These 6 point defects in crystals that contain germanium are listed with their gap between filled and empty levels and maximum atomic spin moment, which we calculated with optB86b-vdW in VASP. We used structures already relaxed with PBE and did not relax them again.

| crystal | crystal structure | defect | gap between filled and empty levels (eV) | max. spin moment of an atom (μB) |
|---|---|---|---|---|
| Ge3N4 | P6_3/m | Ge vacancy, cell of 27 atoms | 0.00 | 0.64 |
| SiGeO4 | Cc | Ge vacancy (site 1 of 2), cell of 23 atoms | 0.49 | 0.78 |
| SiGe5N8 | Pm | Ge vacancy (site 4 of 5), cell of 41 atoms | 0.00 | 0.67 |
| Mg2TiGeO6 | R3 | Mg vacancy (site 2 of 2), cell of 39 atoms | 0.10 | 0.30 |
| Si2GeN4 | P2_1/m | 12.5% C | 0.09 | 0.34 |
| Si3Ge3N8 | P-6 | C-doped, cell of 28 atoms | 0.47 | 0.36 |

Sorting by gap between filled and empty levels does not put the maximum atomic spin moment in any recognisable order. The maximum atomic spin moment spans from the Mg vacancy in Mg2TiGeO6, at 0.30 μB, to the Ge vacancy in SiGeO4, at 0.78 μB.